**Band gaps of crystals that contain antimony**

This table holds calculated band gaps of 16 crystals that contain antimony. Method: B3LYP, program: PySCF. All geometries come from an earlier relaxation with PBEsol. Unlike the other columns, mean atomic mass needs no calculation beyond the formula.

```
crystal,structure,band gap (eV),mean atomic mass (u)
PbSb2Te4,I-4m2,0.000,137.30
GaAlSb2,P3m1,1.221,85.06
InSb,wurtzite,0.405,118.29
Al4Sb2AsP,Pmm2,1.932,57.17
Bi3Sb,R3m,0.000,187.17
AlSb,wurtzite,2.220,74.37
Al4Sb3P,P-43m,2.072,63.02
AlGa2Sb3,P3m1,1.306,88.62
AlIn3Sb4,I-42m,1.066,107.31
TiCoSb,half-Heusler,1.991,76.19
KCdSb,P4/nmm,0.000,91.09
SnSb2Te4,I-4m2,0.000,124.66
B4Sb3P,P-43m,2.059,54.94
InAlSb2,P-4m2,1.635,96.33
K3SbS4,I-43m,3.653,45.91
GaSb,wurtzite,0.948,95.74
```

AlSb 2.220 eV, GaSb 0.948 eV, InSb 0.405 eV: only one element changes, down the group, and the band gap drops with each step. Where the mean atomic mass is higher, the band gap is usually smaller. An exception: AlIn3Sb4 has a higher mean atomic mass than KCdSb (107.31 u against 91.09 u), while its band gap is larger (1.066 eV against 0.000 eV). Mean band gap: 2.021 eV for the 3 crystals that contain phosphorus, 1.111 eV for the rest.